## Bulk modulus, minimum optical phonon frequency and mean nearest-neighbour distance for a set of crystals of three elements

Below are calculated bulk modulus, minimum optical phonon frequency and mean nearest-neighbour distance for 9 crystals of three elements. The calculations used MACE-MPA-0 and ran in MACE.

```
crystal   structure  bulk modulus (GPa)  min. optical phonon at Γ (cm⁻¹)  mean nearest-neighbour distance (Å)
Ta5WN6         C2/m                 400                            87.18                                 2.21
NbVC2        P4/mmm                 306                           178.18                                 2.17
NbCrC2        P-6m2                 304                           178.69                                 2.12
Cr2WSi6        C222                 228                           158.02                                 2.46
Nb4AlGa3       Pmmm                 173                            38.72                                 2.83
In6PN5           Cm                  97                            60.11                                 2.21
CaLu2S4      spinel                  60                            47.22                                 2.69
GaIn4As5        R3m                  53                            31.09                                 2.63
MgZnSe2      P6_3mc                  50                            35.57                                 2.52
```

As a rule, the minimum optical phonon frequency goes up with the bulk modulus. It is a tendency, not a law. Not every crystal fits. Ta5WN6 has a higher bulk modulus than NbCrC2, 400 GPa against 304 GPa. Yet its minimum optical phonon frequency is lower, 87.18 cm⁻¹ against 178.69 cm⁻¹. The minimum optical phonon frequency ranges from 31.09 cm⁻¹ for GaIn4As5 up to 178.69 cm⁻¹ for NbCrC2.